## Calculated density of states near the Fermi level and Fermi velocity of crystals that contain antimony

Listed are 11 crystals that contain antimony and their density of states near the Fermi level and Fermi velocity. The calculations used LDA and were carried out in SIESTA 5.4.2.

```
crystal  structure  DOS within 0.2 eV of the Fermi level (states/eV per atom)  mean Fermi velocity (×10⁵ m/s)
GaInSbP       P3m1                                                       0.16                             3.5
InBSb2         R3m                                                       0.19                             4.5
AlBSbAs       P3m1                                                       0.20                             5.2
AlBSbN        Pmm2                                                       0.25                             7.2
AgSbSe2     P4/mmm                                                       0.28                             4.4
GeSnSb2        R3m                                                       0.36                             7.6
In3Sb         Pmm2                                                       0.43                             8.9
PdSb     NiAs type                                                       0.44                             8.3
GaSb        P4/nmm                                                       0.48                             9.1
SnSb       WC type                                                       0.49                            12.3
AlSb       WC type                                                       0.50                            12.5
```

- AlSb has the highest density of states near the Fermi level in the table, 0.50 states/eV per atom. The lowest density of states near the Fermi level belongs to GaInSbP, at 0.16 states/eV per atom.
- In most pairs of crystals, the one with the higher density of states near the Fermi level also has the higher Fermi velocity.
- Not every crystal fits. AgSbSe2 has the higher density of states near the Fermi level (0.28 states/eV per atom, against 0.20 states/eV per atom for AlBSbAs) but the lower Fermi velocity (4.4 ×10⁵ m/s, against 5.2 ×10⁵ m/s).